We compute the band gaps of 8 crystals that contain indium with revPBE, using SIESTA, and collect the results in the table below. A preceding relaxation with LDA provides the crystal structures used here. We derive the mean atomic mass from each formula, independently of the calculations. As is common for revPBE, the calculated band gaps tend to be smaller than the measured values.

```
crystal      structure  band gap (eV)  mean atomic mass (u)
TiMnIn2O6        P-6m2          0.000                 42.84
Al2GaInO6        P-3m1          2.975                 33.45
Al2GaInS6           R3          1.982                 43.09
InN          NiAs type          0.000                 64.41
AlInO3             R32          2.825                 37.96
Ga3InCu4O8        C2/m          0.953                 44.14
Al2Ga2InAs5        R3m          0.636                 68.28
Ti2InAg           P4mm          0.000                 79.61
```

The mean atomic mass and the band gap run in opposite directions: where the mean atomic mass is higher, the band gap is usually smaller. One exception is Ga3InCu4O8: its mean atomic mass is higher than that of TiMnIn2O6 (44.14 u against 42.84 u), yet its band gap is larger (0.953 eV against 0.000 eV). The 4 crystals that contain aluminium have a mean band gap of 2.105 eV, and the remaining ones a mean band gap of 0.238 eV. Although the mean atomic mass of TiMnIn2O6 (42.84 u) is close to that of Al2GaInS6 (43.09 u), their band gap differs clearly, at 0.000 eV and 1.982 eV.